Here we list band gaps for 8 crystals that contain bromine. The calculations used PBE+D3(BJ) and were run in the unnamed code. The column for mean atomic mass is taken from the formula. No calculation was needed for it.

| crystal | structure | mean atomic mass (u) | band gap (eV) |
|---|---|---|---|
| Bi2Br3 | P-3m1 | 131.5 | 0.00 |
| CsPbBr3 | cubic perovskite | 116.0 | 1.63 |
| Cs2Br | CdI2 type | 115.2 | 0.00 |
| LiBr | zinc blende | 43.4 | 5.11 |
| CsSnBr3 | cubic perovskite | 98.3 | 0.43 |
| MgBr2 | CdI2 type | 61.4 | 4.37 |
| NaBr | rock salt | 51.4 | 4.27 |
| HBr | Cmc2_1 | 40.5 | 4.73 |

For the 3 crystals that contain caesium, the band gap averages 0.69 eV. For the remaining crystals it averages 3.70 eV. In most cases, the band gap is smaller where the mean atomic mass is higher. This is a tendency, not a rule. Compare CsPbBr3 and Cs2Br. CsPbBr3 has the higher mean atomic mass, 116.0 u against 115.2 u. But its band gap is larger, 1.63 eV against 0.00 eV.